For 11 crystals of space group P6_3/mmc that contain tellurium we calculated the formation energy and lattice parameter a with PBE+D3(BJ), using VASP, and the results are collected in the following table. Unlike the other columns, the mean atomic mass is not calculated here but taken from the formula.

```
crystal	formation energy (eV/atom)	mean atomic mass (u)	a (Å)
NbTe2	-0.447	116.04	3.64
TaTe2	-0.324	145.38	3.64
NiTe2	-0.140	104.63	3.66
Mg2PTe2	-0.274	66.96	3.84
GaTe	-0.304	98.66	4.08
Mg2AsTe2	-0.285	75.75	4.08
InTe	-0.265	121.21	4.31
Mg2SbTe2	-0.279	85.11	4.40
Mg2BiTe2	-0.274	102.56	4.44
Mg2NbTe2	0.311	79.34	4.63
BiTe	0.177	168.29	5.39
```

As a rule of thumb for this table, the lattice parameter a is larger in crystals whose formation energy is higher. NiTe2 and Mg2SbTe2 go against this. Although NiTe2 has the higher formation energy of the two, -0.140 eV/atom against -0.279 eV/atom, its lattice parameter a is smaller, 3.66 Å against 4.40 Å.